Maximum shift of a host atom, gap between filled and empty levels and outward shift of the neighbours computed for point defects in crystals that contain boron

This file covers 11 point defects in crystals that contain boron. Their maximum shift of a host atom, gap between filled and empty levels and outward shift of the neighbours are results of calculations with r2SCAN in the unnamed code, not measured values.

```
crystal     crystal structure                                                                defect  max. shift of a host atom (Å)  gap between filled and empty levels (eV)  mean outward shift of neighbours (Å)
FeBO3                    R-3c                                    B-on-Fe antisite, cell of 40 atoms                          0.358                                      1.71                                 −0.07
RbBe2BO3F2                R32                                           F vacancy, cell of 35 atoms                          0.051                                      1.11                                  0.05
BC2N                   P222_1  N vacancy, −0.8% biaxial strain in the (010) plane, cell of 63 atoms                          0.135                                      0.98                                  0.08
NaMgBO3                  C2/c                                           B vacancy, cell of 35 atoms                          0.516                                      0.77                                 −0.05
InBO3                    R-3c                                           B vacancy, cell of 39 atoms                          0.049                                      0.73                                 −0.04
Al3B2AsP4                 R3m                      B-on-Al antisite (site 3 of 3), cell of 40 atoms                          0.274                                      0.54                                 −0.25
AlGaB4N6                   Cm                             N vacancy (site 4 of 6), cell of 35 atoms                          0.573                                      0.30                                  0.18
Al3BN4                 Cmc2_1                                           B vacancy, cell of 31 atoms                          0.355                                      0.10                                  0.30
GaB2As2N                 P3m1                             B vacancy (next to 1 N), cell of 53 atoms                          0.242                                      0.00                                  0.24
Mg3BN3                 P4/mmm                            Mg vacancy (5-fold site), cell of 55 atoms                          0.175                                      0.00                                  0.17
GaBO3                    R-3c                                          Ga vacancy, cell of 39 atoms                          0.132                                      0.00                                  0.12
```

For the 3 crystals that contain gallium, the gap between filled and empty levels averages 0.10 eV. The other crystals average 0.74 eV. A larger outward shift of the neighbours goes, for most of the crystals, with a smaller gap between filled and empty levels. The tendency does not hold for the F vacancy in RbBe2BO3F2 and the B-on-Al antisite in Al3B2AsP4. Although the outward shift of the neighbours of the F vacancy in RbBe2BO3F2 is larger (0.05 Å compared with −0.25 Å), its gap between filled and empty levels, 1.11 eV, is larger than that of the B-on-Al antisite in Al3B2AsP4, 0.54 eV.